**Crystals that contain yttrium: bulk modulus and entropy at 298 K**

This table contains bulk modulus and entropy at 298 K of 14 crystals that contain yttrium. The values come from PET-OMAD-S calculations run in UPET.

| crystal | structure | bulk modulus (GPa) | entropy at 298 K (J/(K·mol of atoms)) |
|---|---|---|---|
| Y2HfB6 | R-3m | 180.4 | 14.79 |
| YN | rock salt | 156.8 | 21.50 |
| YSc3S4 | Pm-3m | 104.3 | 26.43 |
| Y4PS3 | Pm-3m | 91.2 | 28.78 |
| Y4As3P | Pm-3m | 84.6 | 32.86 |
| YAs | rock salt | 85.2 | 34.11 |
| YIr | CsCl type | 134.1 | 39.17 |
| LaYSe2 | P4/mmm | 78.5 | 39.22 |
| La3YSe4 | Pm-3m | 64.1 | 40.59 |
| YCu2Pb | Heusler | 80.6 | 44.20 |
| Y3Zn2Tl | P-3m1 | 60.8 | 44.27 |
| YAg | CsCl type | 67.8 | 45.80 |
| YAu | CsCl type | 89.1 | 50.12 |
| YTlTe2 | R-3m | 35.3 | 50.12 |

The highest bulk modulus in the table belongs to Y2HfB6 (180.4 GPa), the lowest to YTlTe2 (35.3 GPa). The data show a tendency for bulk modulus to decrease as entropy at 298 K increases: entries with a higher entropy at 298 K mostly have a lower bulk modulus. The tendency does not hold for YAu compared with La3YSe4. With entropy at 298 K values of 50.12 J/(K·mol of atoms) and 40.59 J/(K·mol of atoms), their bulk moduli are 89.1 GPa and 64.1 GPa, so the bulk modulus of YAu is higher.